For 10 films that contain gallium, we collect here the work function and surface energy as calculated with PBEsol using GPAW with local orbitals.

| crystal | crystal structure | film | work function (eV) | surface energy (J/m²) |
|---|---|---|---|---|
| Ta2GaC(10-10) | P6_3/mmc | 13.4 Å | 4.288 | 3.194 |
| MgSc2Ga2(100) | P4/mbm | 3.6 Å | 3.533 | 1.529 |
| Ga2InTl3C3(10-10) | P-62m | 21.4 Å | 3.770 | 1.078 |
| AlGaAu(110) | P4mm | 6.5 Å | 4.604 | 0.969 |
| Ga3SbAs2(010) | Imm2 | 6.2 Å | 4.624 | 0.725 |
| Ga2SbAs(11-20) | R3m | 6.3 Å | 4.704 | 0.630 |
| KGa2In2(100) | I4/mmm | 6.9 Å | 3.619 | 0.572 |
| AlGaBSb3(11-20) | P3m1 | 6.2 Å | 4.322 | 0.467 |
| GaBi(110) | zinc blende | 11.2 Å | 3.920 | 0.442 |
| GaAlSb2(010) | Cm | 5.5 Å | 4.219 | 0.332 |

At one end of the range sits Ga2SbAs(11-20), with a work function of 4.704 eV. At the other end is MgSc2Ga2(100), with 3.533 eV. The work function does not follow the surface energy in any clear way across this set. Taken as a group, the 4 crystals that contain antimony show a mean work function of 4.467 eV. For the remaining crystals the mean is 3.956 eV.